Calculated minimum direct gap and effective hole mass of crystals of three elements

Listed below are 9 crystals of three elements with their minimum direct gap and effective hole mass. All values were computed with r2SCAN+D3(BJ) using the unnamed code. The structures used here are those obtained by relaxation with PBE+D3(BJ).

| crystal | structure | minimum direct gap (eV) | hole mass (mₑ) |
|---|---|---|---|
| In2TeSe | R3m | 0.421 | 0.14 |
| GaIn3Se4 | P3m1 | 0.672 | 0.20 |
| Hf5Se3S7 | P3m1 | 1.224 | 0.28 |
| BiSbS3 | C2/m | 0.439 | 0.30 |
| Ga3Te2Se | Cm | 1.100 | 0.37 |
| Sc2H3Br3 | R32 | 2.464 | 0.52 |
| Sn5Se3S7 | P3m1 | 1.150 | 0.59 |
| Sb4Te3Se3 | Pm | 0.801 | 0.67 |
| Sc2I3Br3 | R3 | 2.675 | 0.71 |

Where the effective hole mass is larger, the minimum direct gap is mostly larger too. An exception is Sb4Te3Se3. With a larger effective hole mass than Hf5Se3S7 (0.67 mₑ and 0.28 mₑ), it has the smaller minimum direct gap (0.801 eV and 1.224 eV).

For the 6 entries that contain selenium, the mean minimum direct gap comes to 0.895 eV. For the rest it is 1.859 eV. Sc2I3Br3 shows the largest minimum direct gap of the set, 2.675 eV, and In2TeSe the smallest, 0.421 eV.